Here we look at 12 crystals of space group Cm that contain silicon. Their formation energies, as listed below, are results of calculations with PBEsol, performed in GPAW. The column of mean atomic masses requires no calculation of this kind, since it is determined by the formula alone.

| crystal | formation energy (eV/atom) | mean atomic mass (u) |
|---|---|---|
| Si6SnC | 0.1998 | 37.4 |
| GaSi11 | 0.1875 | 31.6 |
| ZrSi5SnC5 | 0.1129 | 34.2 |
| Si21GeSn2 | 0.0621 | 37.5 |
| Si12Ge3Sn | 0.0415 | 42.1 |
| Si21Ge2Sn | 0.0406 | 35.6 |
| TaW3Si6Ge2 | −0.3528 | 87.2 |
| VW3Si6Ge2 | −0.3612 | 76.4 |
| NbW3Si6Ge2 | −0.3800 | 79.8 |
| PdPtSiGe | −0.5955 | 100.6 |
| Ti7NiSi8 | −0.7069 | 38.7 |
| Hf2TaNi2Si3 | −0.8691 | 92.4 |

- In most cases, a crystal whose mean atomic mass is higher has a formation energy that is lower.
- Not every crystal fits this picture. For TaW3Si6Ge2 the mean atomic mass is 87.2 u, which is higher than the 38.7 u of Ti7NiSi8, but for Ti7NiSi8 the formation energy is −0.7069 eV/atom, and that of TaW3Si6Ge2, −0.3528 eV/atom, is higher.
- The formation energy ranges from −0.8691 eV/atom for Hf2TaNi2Si3 to 0.1998 eV/atom for Si6SnC.